### Formation energy and density for crystals that contain tellurium

The table lists the formation energy and density of 11 crystals that contain tellurium, calculated with PBE in VASP. Unlike the other columns, the mean atomic mass comes from the formula alone.

| crystal | formation energy (eV/atom) | mean atomic mass (u) | density (g/cm³) |
|---|---|---|---|
| FeNiTeSe (P-6m2) | −0.073 | 80 | 7.6 |
| Hg8Te3Se4S (P3m1) | −0.154 | 146 | 7.4 |
| Bi4Te3 (R-3m) | −0.172 | 174 | 8.0 |
| Mn2ZnCdTe4 (R3m) | −0.266 | 100 | 5.1 |
| Ga2Te3 (Cc) | −0.320 | 104 | 5.3 |
| Zn5HgTe6 (P3m1) | −0.394 | 108 | 5.8 |
| Pb2TeSe (Imma) | −0.481 | 155 | 7.9 |
| Ta4InTe4Se4 (F-43m) | −0.544 | 128 | 7.9 |
| Zn4Te2SeS (P3m1) | −0.551 | 78 | 5.1 |
| RbK3Te4Se (R3m) | −0.603 | 88 | 3.3 |
| CaTi2PbTeO5 (Amm2) | −2.328 | 55 | 5.2 |

The density mostly follows the mean atomic mass, being higher in crystals whose mean atomic mass is higher. Ga2Te3 is an exception: its mean atomic mass is higher than that of FeNiTeSe (104 u against 80 u), yet its density is lower (5.3 g/cm³ against 7.6 g/cm³). Ga2Te3 has heavier atoms than FeNiTeSe but is still less dense, since its volume per atom of 32.895 Å³ exceeds the 17.476 Å³ of FeNiTeSe. The density ranges from 3.3 g/cm³ for RbK3Te4Se to 8.0 g/cm³ for Bi4Te3.